The table lists the density of states near the Fermi level and mean nearest-neighbour distance of 18 crystals that contain carbon, calculated with r2SCAN in VASP.

```
crystal     structure  DOS within 0.2 eV of the Fermi level (states/eV per atom)  mean nearest-neighbour distance (Å)
Co4AsC2Cl       P-6m2                                                      0.397                               2.0920
CrMoCN          P-6m2                                                      0.375                               2.0690
MoSiC2            R3m                                                      0.355                               1.9291
TiNbAlC         P-6m2                                                      0.328                               2.3171
Ta2NbMoC2        P3m1                                                      0.328                               2.1674
Zr5AlSiC3         R3m                                                      0.319                               2.4273
Zr4HfCN4          R3m                                                      0.315                               2.2761
Ge5C3            P3m1                                                      0.312                               1.9995
GeSnC            Imm2                                                      0.304                               2.1625
NbSi3Ge2C2       Amm2                                                      0.302                               2.0427
NbSi3C4          P3m1                                                      0.297                               1.9259
ZrTaCN           R-3m                                                      0.280                               2.2443
Zr5Al2C3         R-3m                                                      0.276                               2.4428
V2WCN2             Pm                                                      0.275                               1.9596
LuC2           I4/mmm                                                      0.217                               1.6562
Si5C3            Pmm2                                                      0.178                               1.9540
Hf2TiC3         P-3m1                                                      0.123                               2.2599
Si3C             Cmcm                                                      0.078                               1.9341
```

In terms of mean nearest-neighbour distance, Zr5Al2C3 comes top with 2.4428 Å and LuC2 bottom with 1.6562 Å. The mean nearest-neighbour distance and the density of states near the Fermi level do not appear to be related in any consistent way here. MoSiC2 and Si5C3 have almost the same mean nearest-neighbour distance (1.9291 Å and 1.9540 Å) but clearly different values of density of states near the Fermi level (0.355 states/eV per atom and 0.178 states/eV per atom).